Using VASP 6.6.1 with PBEsol, we computed the Debye temperature and shear modulus of 10 crystals that contain sodium, and the table reports the results.

| crystal | structure | elastic Debye temperature (K) | shear modulus (GPa) |
|---|---|---|---|
| RbNaBr2 | P4/mmm | 163 | 8.27 |
| NaGa2TlTe4 | I422 | 170 | 15.75 |
| CsNaCl2 | P4/mmm | 177 | 8.20 |
| KNaBr2 | P4/mmm | 188 | 9.43 |
| Na2Sb2Te3Se | Pm | 200 | 18.44 |
| Na2MgSeS | I2_12_12_1 | 249 | 11.34 |
| KNa3H4 | Pm-3m | 438 | 16.40 |
| NaF | rock salt | 483 | 32.26 |
| NaH | rock salt | 514 | 20.43 |
| Na2NbSbO6 | R-3 | 542 | 69.38 |

The values of the shear modulus span a range between CsNaCl2, at 8.20 GPa, and Na2NbSbO6, at 69.38 GPa. As a rule, though not without exceptions, the crystals with the higher Debye temperatures also show the higher shear moduli. An example that departs from the trend is KNaBr2. Its Debye temperature of 188 K lies above the 170 K of NaGa2TlTe4, yet its shear modulus is lower: 9.43 GPa against 15.75 GPa.